**Mean nearest-neighbour distance, maximum zone-centre phonon frequency without LO shift and minimum optical phonon frequency of crystals of space group Pm-3n**

The table below gives the mean nearest-neighbour distance, maximum zone-centre phonon frequency without LO shift and minimum optical phonon frequency of 8 crystals of space group Pm-3n. I calculated all values with MACE-MPA-0 in MACE.

```
crystal  mean nearest-neighbour distance (Å)  max. phonon at Γ, no LO shift (cm⁻¹)  min. optical phonon at Γ (cm⁻¹)
Ta3Sn                                   2.73                                   134                             60.1
TaW3                                    2.63                                   165                             75.8
Zr3Sn                                   2.88                                   208                             91.8
Re3Ge                                   2.52                                   210                            -87.9
V3Ir                                    2.45                                   214                             67.9
Cr3Ge                                   2.36                                   292                            147.7
Fe3As                                   2.37                                   298                             75.3
Cr3Si                                   2.32                                   351                            181.2
```

At 2.88 Å, the mean nearest-neighbour distance of Zr3Sn is the largest in the set. The smallest mean nearest-neighbour distance belongs to Cr3Si, with 2.32 Å. A higher maximum zone-centre phonon frequency without LO shift usually goes with a smaller mean nearest-neighbour distance in this table. Compared with Ta3Sn, Zr3Sn has a higher maximum zone-centre phonon frequency without LO shift, 208 cm⁻¹ against 134 cm⁻¹. Its mean nearest-neighbour distance, however, is larger: 2.88 Å for Zr3Sn and 2.73 Å for Ta3Sn. Where the table gives a phonon frequency with a minus sign, the frequency is in fact imaginary. Such a mode means that the crystal is not stable in the form I computed.